For 14 crystals with the Heusler structure, we calculated the density and lattice parameter a. The calculations used SevenNet-l3i5 and were carried out in SevenNet. No calculation was needed for the mean atomic mass. The chemical formula fixes it.

```
crystal  mean atomic mass (u)  density (g/cm³)  a (Å)
LiPd2Bi                 107.2           10.070   6.56
MgIr2Sn                 131.9           13.559   6.37
LuInAu2                 170.9           13.667   6.93
TiMnCo2                  55.2            7.325   5.85
Li2InSn                  61.9            5.120   6.85
NiCu2Sn                  76.1            9.090   6.06
ScPd2Sn                  94.1            8.721   6.59
Zn2CuAu                  97.8           10.993   6.18
VMn2Al                   47.0            6.349   5.81
AlCuPd2                  75.8            8.987   6.08
GaFe2Co                  60.1            8.327   5.77
Ta2WMo                  160.4           15.684   6.48
LiAg2Sn                  85.3            7.551   6.70
TiFe2Sn                  69.6            8.395   6.04
```

At the top of the density scale sits Ta2WMo, with 15.684 g/cm³. At the bottom sits Li2InSn, with 5.120 g/cm³. The density and the mean atomic mass mostly move together. A higher density usually comes with a higher mean atomic mass. The tendency does not hold for TiMnCo2 and Li2InSn. Of the two, TiMnCo2 has the higher density, at 7.325 g/cm³ compared with 5.120 g/cm³. But its mean atomic mass of 55.2 u is lower than the 61.9 u of Li2InSn. Li2InSn is built from heavier atoms than TiMnCo2. Even so, its density is lower. Each atom in Li2InSn has 20.06 Å³ of room, while in TiMnCo2 it has only 12.51 Å³. Because density is mass per volume, the looser packing decides the outcome.